Calculated here with r2SCAN+rVV10 in VASP: densities of states near the Fermi level of 11 crystals that contain palladium, one row per crystal. For the structures, a prior r2SCAN relaxation was used. Mean atomic mass comes from the chemical formula, not from the calculations.

<table>
<tr><th>crystal</th><th>mean atomic mass (u)</th><th>DOS within 0.2 eV of the Fermi level (states/eV per atom)</th></tr>
<tr><td>PdPtSiGe (Pmn2_1)</td><td>100.55</td><td>0.243</td></tr>
<tr><td>NiPd5Ge3 (Amm2)</td><td>89.85</td><td>0.233</td></tr>
<tr><td>CrNiPdPt (P2/m)</td><td>103.05</td><td>1.108</td></tr>
<tr><td>Sr2AlPd2 (Fdd2)</td><td>83.01</td><td>0.512</td></tr>
<tr><td>InAg2AuPd (R3m)</td><td>126.79</td><td>0.297</td></tr>
<tr><td>Pd3Pb2Se2 (R-3m)</td><td>127.37</td><td>0.366</td></tr>
<tr><td>Pd4Si3Sn2 (Amm2)</td><td>83.04</td><td>0.388</td></tr>
<tr><td>ZrTiPd2Si4 (Pm)</td><td>58.03</td><td>0.382</td></tr>
<tr><td>CoNiPdSi6 (Imm2)</td><td>43.62</td><td>0.139</td></tr>
<tr><td>Pd3PtGe4 (Pm)</td><td>100.61</td><td>0.251</td></tr>
<tr><td>PdSnTe2S2 (P2/m)</td><td>90.74</td><td>0.193</td></tr>
</table>

CrNiPdPt has the highest density of states near the Fermi level of the set, 1.108 states/eV per atom, while the lowest density of states near the Fermi level is that of CoNiPdSi6, 0.139 states/eV per atom. Plotted against each other, mean atomic mass and density of states near the Fermi level scatter without a clear trend in this set.